Maximum gap near the Fermi level, distance to the site's neighbours and change in volume per atom of antimony-doped crystals

The following values of maximum gap near the Fermi level, distance to the site's neighbours and change in volume per atom were obtained by calculation for 15 antimony-doped crystals. All calculations used r2SCAN as implemented in VASP.

```
crystal   crystal structure                      defect  max. gap near the Fermi level (eV)  mean distance to neighbours (Å)  change in volume (%)
HfSnS4                 Imma  Sb-doped, cell of 24 atoms                                 0.8                             2.49                  11.1
BeCd3S4               P-43m  Sb-doped, cell of 32 atoms                                 1.1                             2.43                   2.4
Si5Ge3                   Pm  Sb-doped, cell of 32 atoms                                 0.5                             2.59                   1.4
SiC                    P3m1  Sb-doped, cell of 40 atoms                                 2.1                             2.06                   2.3
Si2SnN4              P2_1/m  Sb-doped, cell of 28 atoms                                 1.5                             2.01                   4.4
SrTiO3     cubic perovskite  Sb-doped, cell of 35 atoms                                 2.7                             1.96                   1.5
MgHg3Te4              I-42m  Sb-doped, cell of 32 atoms                                 0.3                             2.75                  -0.3
Hf3SiO8                Immm  Sb-doped, cell of 48 atoms                                 2.0                             2.09                   2.9
CdHgTeS                Pmm2  Sb-doped, cell of 32 atoms                                 0.6                             2.82                   0.8
TiSn3S8                R-3m  Sb-doped, cell of 24 atoms                                 0.3                             2.59                   0.3
Na3BiSe4              I-43m  Sb-doped, cell of 32 atoms                                 1.3                             2.49                  -0.3
LaCuTeO              P4/nmm  Sb-doped, cell of 32 atoms                                 1.3                             2.57                   0.1
ZnHgS2                  R3m  Sb-doped, cell of 28 atoms                                 1.0                             2.67                   3.2
Si7Ge9                 P3m1  Sb-doped, cell of 48 atoms                                 0.3                             2.60                   1.2
Si5SnC6                  Cm  Sb-doped, cell of 24 atoms                                 1.3                             2.08                   3.7
```

The distance to the site's neighbours ranges from 1.96 Å for Sb-doped SrTiO3 to 2.82 Å for Sb-doped CdHgTeS. The data indicate that a smaller distance to the site's neighbours is usually found alongside a larger maximum gap near the Fermi level. Sb-doped CdHgTeS and Sb-doped TiSn3S8 do not follow the tendency. The maximum gap near the Fermi level is 0.6 eV for Sb-doped CdHgTeS and 0.3 eV for Sb-doped TiSn3S8, so larger for Sb-doped CdHgTeS, while the distance to the site's neighbours of Sb-doped CdHgTeS (2.82 Å) is larger than that of Sb-doped TiSn3S8 (2.59 Å). The mean distance to the site's neighbours is 2.75 Å among the 3 crystals that contain mercury and 2.33 Å among the remainder.